### Calculated values of density, formation energy and mean nearest-neighbour distance for crystals that contain aluminium

For 10 crystals that contain aluminium, the density, formation energy and mean nearest-neighbour distance were calculated with PBE using VASP. The results are tabulated below. The mean atomic masses were derived from the formulas alone.

```json
[
  {"crystal": "CsAlH4", "structure": "Cmc2_1", "density (g/cm³)": 2.63, "formation energy (eV/atom)": -0.1600, "mean atomic mass (u)": 27.3, "mean nearest-neighbour distance (Å)": 1.892},
  {"crystal": "Al4PS3N", "structure": "P-6m2", "density (g/cm³)": 2.68, "formation energy (eV/atom)": -0.3609, "mean atomic mass (u)": 27.7, "mean nearest-neighbour distance (Å)": 2.335},
  {"crystal": "SrAlInS4", "structure": "Ama2", "density (g/cm³)": 3.34, "formation energy (eV/atom)": -1.2451, "mean atomic mass (u)": 51.1, "mean nearest-neighbour distance (Å)": 2.425},
  {"crystal": "CsSrAl7Ge", "structure": "P4mm", "density (g/cm³)": 3.39, "formation energy (eV/atom)": -0.0720, "mean atomic mass (u)": 48.2, "mean nearest-neighbour distance (Å)": 2.841},
  {"crystal": "AlGaSbN", "structure": "Pc", "density (g/cm³)": 5.17, "formation energy (eV/atom)": -0.2693, "mean atomic mass (u)": 58.1, "mean nearest-neighbour distance (Å)": 2.120},
  {"crystal": "Al8CoCuPtRh", "structure": "Cmmm", "density (g/cm³)": 5.31, "formation energy (eV/atom)": -0.4376, "mean atomic mass (u)": 53.0, "mean nearest-neighbour distance (Å)": 2.498},
  {"crystal": "Al8Cu3Ir", "structure": "C222", "density (g/cm³)": 5.44, "formation energy (eV/atom)": -0.2948, "mean atomic mass (u)": 49.9, "mean nearest-neighbour distance (Å)": 2.549},
  {"crystal": "Mn3Al6NiCu2", "structure": "P2/m", "density (g/cm³)": 5.46, "formation energy (eV/atom)": -0.3283, "mean atomic mass (u)": 42.7, "mean nearest-neighbour distance (Å)": 2.558},
  {"crystal": "Mg3Al2Pd3", "structure": "Pmm2", "density (g/cm³)": 5.62, "formation energy (eV/atom)": -0.4831, "mean atomic mass (u)": 55.8, "mean nearest-neighbour distance (Å)": 2.742},
  {"crystal": "La2AlPtSn2", "structure": "Imm2", "density (g/cm³)": 7.59, "formation energy (eV/atom)": -0.7864, "mean atomic mass (u)": 122.9, "mean nearest-neighbour distance (Å)": 2.882}
]
```

Where the mean nearest-neighbour distance was larger, the density was usually higher too. An exception appeared between CsSrAl7Ge and Al8Cu3Ir. The mean nearest-neighbour distance was 2.841 Å for CsSrAl7Ge and 2.549 Å for Al8Cu3Ir, but the density was 3.39 g/cm³ and 5.44 g/cm³, so the density of CsSrAl7Ge was lower. La2AlPtSn2 had the highest density, at 7.59 g/cm³, and CsAlH4 the lowest, at 2.63 g/cm³.